We calculated the estimated Vickers hardness and transverse speed of sound of 12 crystals that contain phosphorus with MACE-MPA-0, using MACE. The table collects the results. Unlike the other columns, the mean atomic mass is taken from the formula alone.

| crystal | structure | mean atomic mass (u) | estimated Vickers hardness (GPa) | transverse speed of sound (km/s) |
|---|---|---|---|---|
| In3SbAsP | Cm | 95.4 | 3.0 | 2.0 |
| In4As3P | Pm | 89.4 | 3.6 | 2.2 |
| AlIn3SbAs2P | Pm | 84.3 | 3.5 | 2.2 |
| Ga2In2SbP3 | Amm2 | 73.0 | 4.2 | 2.4 |
| Al2Ga2InAs4P | Cm | 63.9 | 4.9 | 2.7 |
| GaInP2 | P3m1 | 61.6 | 4.8 | 2.7 |
| Al4Ga2SbAs4P | C222 | 58.3 | 5.3 | 2.9 |
| B8Sb4As3P | I-4m2 | 51.8 | 8.1 | 3.1 |
| Al6As3PN2 | P31m | 37.1 | 5.3 | 3.2 |
| Al5InP4N2 | Pm | 33.5 | 6.4 | 3.7 |
| Al2GaP2N | P3m1 | 33.3 | 6.9 | 3.7 |
| Al2PN | R3m | 24.7 | 8.0 | 4.4 |

Crystals with a higher transverse speed of sound mostly have a higher estimated Vickers hardness too. Compare Al5InP4N2 and B8Sb4As3P. The transverse speed of sound of Al5InP4N2 is higher, 3.7 km/s against 3.1 km/s, but its estimated Vickers hardness is lower: 6.4 GPa against 8.1 GPa. If we group by whether the crystals contain indium, the 7 that do average 4.3 GPa in estimated Vickers hardness, and the others 6.7 GPa. The estimated Vickers hardness ranges from 3.0 GPa for In3SbAsP up to 8.1 GPa for B8Sb4As3P.